The numbers below are calculated, not measured. They give minimum optical phonon frequency, density, elastic constant C33 and shear modulus for 15 crystals that contain cobalt, from MACE-MPA-0 runs in MACE.

| crystal | structure | min. optical phonon at Γ (cm⁻¹) | density (g/cm³) | C33 (GPa) | shear modulus (GPa) |
|---|---|---|---|---|---|
| ZrCoMoSi2 | I-4m2 | 107 | 6.586 | 263.41 | 45 |
| Fe2CoNi | I-4m2 | 158 | 8.291 | 234.37 | 41 |
| TaAlCo6 | P-6m2 | 76 | 9.829 | 344.02 | 65 |
| Zr2Co3Os | R-3m | 80 | 10.376 | 277.22 | 61 |
| Mg2Co | P6_222 | 18 | 3.468 | 116.05 | 24 |
| Mn2AlInCo4 | R-3m | 124 | 8.015 | 312.98 | 81 |
| Ta2Co9W | R3m | 85 | 12.416 | 422.37 | 114 |
| FeCo3Pt4 | P-4m2 | 88 | 15.362 | 320.59 | 94 |
| Al2CoNiRu | I4mm | 141 | 7.072 | 247.92 | 43 |
| Fe3CoPt | P4mm | 59 | 11.034 | 254.47 | 82 |
| Mg2Co3Ni3C2 | P-4m2 | 93 | 6.504 | 288.13 | 72 |
| Fe3Co2Pt | P-3m1 | 119 | 10.544 | 395.94 | 65 |
| Ti3Co7Mo3 | R3m | 72 | 8.379 | 264.09 | 66 |
| TiTa2Co9 | R3m | 77 | 10.773 | 353.79 | 94 |
| Fe3Co2Pt | P4/mmm | 85 | 10.604 | 238.81 | 61 |

The highest elastic constant C33 in the table belongs to Ta2Co9W (422.37 GPa). The lowest belongs to Mg2Co (116.05 GPa). Crystals with a higher shear modulus mostly have a higher elastic constant C33 as well. It's a tendency, not a rule. The trend breaks for Fe3CoPt and TaAlCo6. Their shear moduli are 82 GPa and 65 GPa, their elastic constants C33 254.47 GPa and 344.02 GPa. So Fe3CoPt has the higher shear modulus but a lower elastic constant C33. Mn2AlInCo4 does not follow the tendency either, compared with Fe3Co2Pt (P-3m1). Its shear modulus is higher, at 81 GPa against 65 GPa. Its elastic constant C33 is lower, though, at 312.98 GPa against 395.94 GPa.